### Crystals of space group Fm-3m: calculated net spin moment per atom, degree of spin polarisation near the Fermi level and density of states near the Fermi level

For 13 crystals of space group Fm-3m, the net spin moment per atom, degree of spin polarisation near the Fermi level and density of states near the Fermi level given below were obtained from WC calculations performed in SIESTA 5.4.2. The calculations used structures previously relaxed with PBEsol. Mean atomic masses were determined from the formulas and are not computed results.

```
crystal    net moment per atom (μB)  degree of spin polarisation (%)  DOS within 0.2 eV of the Fermi level (states/eV per atom)  mean atomic mass (u)
Rb2OsBr6                        0.2                             97.0                                                        0.5                 93.40
CoNi6Pt                         0.7                             77.8                                                        1.5                 75.77
FeNi6Pt                         0.9                             69.4                                                        1.1                 75.39
MnNi6Pt                         0.9                             47.8                                                        1.1                 75.27
TaRuSn2O6                       0.0                             20.4                                                        0.4                 61.54
Ba2CaOsO6                       0.2                             54.8                                                        0.5                 60.10
Sr2CrWO6                        0.2                            100.0                                                        0.1                 50.71
La2AlRuO6                       0.1                             30.7                                                        0.4                 50.19
Fe3Si                           1.2                             12.0                                                        0.7                 48.91
AlFe3                           1.5                             48.0                                                        0.8                 48.63
BaLaFe2O6                       0.7                             41.6                                                        0.3                 48.39
La2AlFeO6                       0.4                             14.5                                                        0.6                 45.66
K2MoCl6                         0.2                            100.0                                                        0.5                 42.98
```

The net spin moment per atom ranges from 0.0 μB for TaRuSn2O6 to 1.5 μB for AlFe3. In most cases, the net spin moment per atom is larger where the density of states near the Fermi level is higher.

Rb2OsBr6 and BaLaFe2O6 depart from this tendency. Rb2OsBr6 has the higher density of states near the Fermi level (0.5 states/eV per atom against 0.3 states/eV per atom), yet its net spin moment per atom (0.2 μB) is smaller than that of BaLaFe2O6 (0.7 μB). The mean net spin moment per atom is 0.9 μB among the 5 crystals that contain iron and 0.3 μB among the remainder.